## Crystals of space group Pm that contain phosphorus and their calculated shear modulus, lattice parameter b and lattice parameter a

The following table gives shear modulus, lattice parameter b and lattice parameter a for 13 crystals of space group Pm that contain phosphorus. The values were obtained from r2SCAN calculations performed with the unnamed plane-wave code.

| crystal | shear modulus (GPa) | b (Å) | a (Å) |
|---|---|---|---|
| In4As3P | 29.8 | 4.275 | 7.023 |
| GaIn3As2P2 | 34.4 | 4.147 | 6.825 |
| Al3In3SbAs2P3 | 36.6 | 4.125 | 5.799 |
| GaIn3P4 | 37.9 | 4.082 | 6.721 |
| GaInAsP | 39.4 | 4.064 | 6.710 |
| Ga4Sb2AsP | 41.5 | 4.120 | 6.790 |
| AlGaIn2P4 | 42.2 | 3.998 | 6.596 |
| Li6AsPO8 | 43.3 | 6.176 | 4.881 |
| Ga3InAs2P2 | 44.9 | 3.997 | 6.596 |
| Al4As3P | 45.4 | 3.971 | 6.529 |
| Al2GaInP4 | 46.4 | 3.931 | 6.476 |
| Ga4SbAsP2 | 47.0 | 4.019 | 6.947 |
| Al3GaP4 | 51.6 | 3.863 | 6.351 |

Of all entries, the shear modulus is highest for Al3GaP4, at 51.6 GPa, and lowest for In4As3P, at 29.8 GPa. Crystals with a larger lattice parameter b tend to have a lower shear modulus. The tendency does not hold for Li6AsPO8 and GaIn3P4. Although Li6AsPO8 has a larger lattice parameter b (6.176 Å, against 4.082 Å for GaIn3P4), its shear modulus of 43.3 GPa is higher than the 37.9 GPa of GaIn3P4. With lattice parameter b values of 4.082 Å and 4.019 Å, GaIn3P4 and Ga4SbAsP2 are close in this respect. Their shear modulus, however, is 37.9 GPa and 47.0 GPa respectively. The calculations say nothing about whether each of these crystals can be produced. A number of them exist on paper only.